Calculated effective hole mass, effective electron mass and band gap for crystals of 5 elements

The table lists 8 crystals of 5 elements together with their effective hole mass, effective electron mass and band gap, as calculated with PBE in Quantum ESPRESSO. The mean atomic mass in the table follows from the formula alone, so no calculation was needed for it. As usual for PBE, the band gaps here are likely smaller than what is measured.

| crystal | structure | hole mass (mₑ) | mean atomic mass (u) | electron mass (mₑ) | band gap (eV) |
|---|---|---|---|---|---|
| RbLaZrHfO6 | Cm | 1.4 | 59.01 | 0.778 | 3.252 |
| RbLaZrHfO6 | Amm2 | 1.5 | 59.01 | 0.760 | 3.240 |
| Li2ZrAlBO6 | R3m | 1.8 | 21.72 | 0.567 | 3.086 |
| YSc4Al2InN8 | Cm | 2.5 | 34.35 | 0.356 | 2.176 |
| LuAlGaInO6 | Cm | 2.4 | 48.25 | 0.296 | 2.274 |
| Sc2AlGaIn2N6 | Pmm2 | 0.5 | 41.69 | 0.175 | 1.450 |
| Zn3Cd3Te2Se2S2 | Pc | 0.2 | 84.22 | 0.080 | 0.633 |
| AlGa2In3AsP5 | P1 | 0.2 | 61.72 | 0.073 | 0.694 |

RbLaZrHfO6 (Cm) comes out on top for band gap with 3.252 eV, while Zn3Cd3Te2Se2S2 sits at the bottom with 0.633 eV. Where the band gap is larger, the effective electron mass is usually larger too.

The trend does not hold for LuAlGaInO6 compared with YSc4Al2InN8. With 2.274 eV against 2.176 eV, LuAlGaInO6 has the larger band gap, but its effective electron mass of 0.296 mₑ is smaller than that of YSc4Al2InN8, which is 0.356 mₑ. If we take only the 3 crystals that contain zirconium, their mean band gap is 3.193 eV, while the rest of the table averages 1.445 eV.